This table collects calculated Debye temperature, Young's modulus and mean nearest-neighbour distance for 18 crystals that contain oxygen, obtained with PET-OMat-S in UPET.

| crystal | structure | elastic Debye temperature (K) | Young's modulus (GPa) | mean nearest-neighbour distance (Å) |
|---|---|---|---|---|
| Na3BiO4 | I-42m | 255.2 | 42.19 | 2.1558 |
| Ti3GeO8 | C2 | 364.8 | 54.25 | 1.7896 |
| Li2FeO4 | Cmcm | 416.6 | 58.62 | 1.7649 |
| WMo3O12 | P1 | 349.9 | 77.52 | 1.7868 |
| V2Mn2O7 | C2/m | 400.6 | 80.13 | 1.8238 |
| NaMgVO4 | Cmcm | 524.8 | 106.66 | 1.8520 |
| ZnO | zinc blende | 397.7 | 111.64 | 2.0042 |
| Co2PtO4 | Imma | 360.0 | 123.31 | 2.0234 |
| ZrWO5 | Pm | 424.8 | 144.06 | 1.9331 |
| TaMnO4 | C2/m | 427.4 | 152.50 | 1.9046 |
| CaCuO2 | P4/mmm | 533.5 | 162.98 | 2.0801 |
| MoGeO5 | Pmn2_1 | 526.3 | 166.51 | 1.8385 |
| Sr2GaBiO6 | Fm-3m | 447.5 | 176.41 | 2.1812 |
| TiTaO4 | Pnc2 | 484.3 | 202.05 | 1.9769 |
| YCoO3 | cubic perovskite | 590.5 | 240.21 | 2.0161 |
| Ir2RuWO8 | Cmmm | 466.4 | 256.37 | 1.9830 |
| Re3MoO12 | P4/mmm | 568.3 | 278.06 | 1.8927 |
| RuWO5 | Pmma | 563.7 | 283.34 | 1.9180 |

The Young's modulus and the Debye temperature tend to rise together across the table. Compared with Li2FeO4, Co2PtO4 goes against the tendency. Its Young's modulus is higher (123.31 GPa against 58.62 GPa), but its Debye temperature is lower (360.0 K against 416.6 K).